# Calculated values: band gap, mean nearest-neighbour distance, formation energy and density of crystals that contain hafnium

The table lists band gap, mean nearest-neighbour distance, formation energy and density for 12 crystals that contain hafnium. All values were calculated with r2SCAN+D3(BJ) in the unnamed code.

| crystal | band gap (eV) | mean nearest-neighbour distance (Å) | formation energy (eV/atom) | density (g/cm³) |
|---|---|---|---|---|
| HfO2 (P2_1/c) | 4.6 | 2.072 | −3.84 | 10.181 |
| HfTiSe6 (Pm) | 0.3 | 2.493 | −1.06 | 6.430 |
| HfZnF6 (R-3) | 6.9 | 2.004 | −3.50 | 5.402 |
| ZrHfSe2S2 (P3m1) | 0.9 | 2.594 | −1.72 | 5.683 |
| HfSnSeS3 (C2/m) | 0.2 | 2.563 | −1.13 | 5.503 |
| ZrHf4Ta3Si8 (Pmm2) | 0.0 | 2.625 | −0.41 | 9.743 |
| HfTi3Si4 (Pmmm) | 0.0 | 2.621 | −0.54 | 6.069 |
| Hf3TiTe8 (R-3m) | 0.0 | 2.833 | −0.93 | 7.201 |
| Hf2Te3S (C2/m) | 0.0 | 2.697 | −1.19 | 7.048 |
| Zr3HfO8 (P-4m2) | 4.7 | 2.069 | −3.77 | 7.204 |
| HfSiS4 (I4_1/amd) | 2.1 | 2.196 | −1.25 | 4.500 |
| HfTiO4 (I4_1md) | 2.8 | 1.966 | −3.55 | 7.050 |

The formation energy ranges from −3.84 eV/atom for HfO2 to −0.41 eV/atom for ZrHf4Ta3Si8. In general, the higher the formation energy, the smaller the band gap. An exception is HfTiSe6. It has a higher formation energy than Hf2Te3S (−1.06 eV/atom and −1.19 eV/atom), yet a larger band gap (0.3 eV and 0.0 eV). The table can be split by whether the crystals contain oxygen. The 3 that do have a mean formation energy of −3.72 eV/atom. The others have a mean of −1.30 eV/atom. Compare HfZnF6 and HfTiO4. Their formation energy is almost equal (−3.50 eV/atom and −3.55 eV/atom), but their band gap is not (6.9 eV and 2.8 eV).

Not all of these crystals may be possible to make. The calculations do not show this. Some are known only on paper.